For 10 crystals that contain selenium, the mean nearest-neighbour distance and band gap were calculated with r2SCAN in the unnamed code. The results are listed in the table below.

\begin{tabular}{lrrr}
\hline
crystal & structure & mean nearest-neighbour distance (Å) & band gap (eV) \\
\hline
In2SeS2 & Cc & 2.493 & 1.9 \\
GaTlSe2 & I4/mcm & 2.636 & 0.8 \\
BeSe & NiAs type & 2.458 & 0.8 \\
Pb3Se2S & Immm & 3.029 & 0.7 \\
CaSe2 & I4/mmm & 2.636 & 0.6 \\
RuTeSe & P2\_13 & 2.571 & 0.6 \\
GePb3TeSe3 & Cm & 2.819 & 0.5 \\
InAgSe2 & I-42d & 2.621 & 0.4 \\
GeSeS & P4/mbm & 2.453 & 0.0 \\
GeSnSe2 & R-3m & 2.878 & 0.0 \\
\hline
\end{tabular}

In this set of crystals, band gap and mean nearest-neighbour distance appear to be unrelated.